For 10 crystals that contain selenium we calculated effective electron mass and effective hole mass with PBE+D4, using CP2K, and collected the results in the table. Before these calculations, the structures were relaxed with PBEsol.

```
crystal             electron mass (mₑ)  hole mass (mₑ)
RbLiSe2 (P6_3/mmc)               0.629            0.91
ZnSe (R3m)                       0.099            0.24
K2SeS2 (Cmc2_1)                  0.584            1.37
Zn5SeS4 (R3m)                    0.161            0.40
Zn4Te2SeS (C2)                   0.110            0.28
Zn4Te2SeS (P1)                   0.110            0.22
CsLiSe2 (P6_3/mmc)               0.530            1.00
NaLiSe2 (P6_3/mmc)               0.293            0.65
K4Se5S (Cm)                      0.452            1.67
MgZnSe2 (P3m1)                   0.130            0.34
```

Of all entries, K4Se5S has the largest effective hole mass (1.67 mₑ) and Zn4Te2SeS (P1) the smallest effective hole mass (0.22 mₑ). The effective hole mass and the effective electron mass tend to rise together: a larger effective hole mass usually comes with a larger effective electron mass. An exception appears with K4Se5S (effective hole mass 1.67 mₑ, effective electron mass 0.452 mₑ) and RbLiSe2 (effective hole mass 0.91 mₑ, effective electron mass 0.629 mₑ): the crystal with the larger effective hole mass, K4Se5S, has the smaller effective electron mass.